For 12 films with (0001) faces, the mean nearest-neighbour distance and surface energy were calculated with MEAM in LAMMPS and are given in the table.

```
crystal      crystal structure    film  mean nearest-neighbour distance (Å)  surface energy (J/m²)
Ir(0001)                   hcp  15.6 Å                               2.7108                    2.8
Rh(0001)                   hcp  19.5 Å                               2.6818                    2.5
Fe2Ni(0001)          CdI2 type   4.8 Å                               2.3929                    2.3
Ti(0001)                   hcp   6.9 Å                               2.9092                    2.1
Co(0001)                   hcp   6.0 Å                               2.4550                    2.1
Ni(0001)                   hcp  14.1 Å                               2.4763                    1.5
Pd(0001)                   hcp  18.5 Å                               2.7405                    1.4
Cu(0001)                   hcp  22.7 Å                               2.5377                    1.2
Ag(0001)                   hcp   9.6 Å                               2.8385                    0.8
LiMg2(0001)           P6_3/mmc  15.1 Å                               3.0137                    0.7
Li(0001)                   hcp  10.0 Å                               3.0164                    0.4
Pb(0001)                   hcp  11.9 Å                               3.4137                    0.4
```

Compare Ir(0001) and Pd(0001): mean nearest-neighbour distance 2.7108 Å and 2.7405 Å, surface energy 2.8 J/m² and 1.4 J/m². Similar in one, clearly apart in the other. The tendency is clear but not strict: a larger mean nearest-neighbour distance usually means a lower surface energy. Ir(0001) and Co(0001) do not fit. The mean nearest-neighbour distance is larger for Ir(0001) (2.7108 Å against 2.4550 Å), while the surface energy of Ir(0001) is higher (2.8 J/m² against 2.1 J/m²).